## Calculated maximum gap near the Fermi level and outward shift of the neighbours for arsenic vacancies

The table lists maximum gap near the Fermi level and outward shift of the neighbours for 8 arsenic vacancies, calculated with PBE in GPAW.

| crystal | crystal structure | defect | max. gap near the Fermi level (eV) | mean outward shift of neighbours (Å) |
|---|---|---|---|---|
| Be2SiGeAs4 | I-4 | As vacancy, cell of 31 atoms | 0.266 | 0.1 |
| CaBe2As2 | P-3m1 | As vacancy, cell of 44 atoms | 0.926 | 0.0 |
| As4P3Br3 | – | As vacancy (next to 1 As and 4 Br), sheet, cell of 29 atoms | 0.449 | 0.0 |
| GaInAs2 | P-4m2 | As vacancy, +1.5% biaxial strain in the (001) plane, cell of 31 atoms | 0.422 | −0.1 |
| GaAlAs2 | C222 | As vacancy (site 2 of 2), cell of 23 atoms | 0.418 | −0.1 |
| In2AsP | R3m | As vacancy, cell of 27 atoms | 0.741 | −0.2 |
| Al5AsP4 | I-4 | As vacancy, cell of 39 atoms | 1.375 | −0.2 |
| AlAs | wurtzite | As vacancy, cell of 47 atoms | 0.940 | −0.3 |

Crystals with a larger maximum gap near the Fermi level mostly have a smaller outward shift of the neighbours. The As vacancy in CaBe2As2 and the As vacancy in GaInAs2 deviate from this tendency. The As vacancy in CaBe2As2 has the larger maximum gap near the Fermi level of the two (0.926 eV against 0.422 eV), yet its outward shift of the neighbours is larger than that of the As vacancy in GaInAs2 (0.0 Å against −0.1 Å).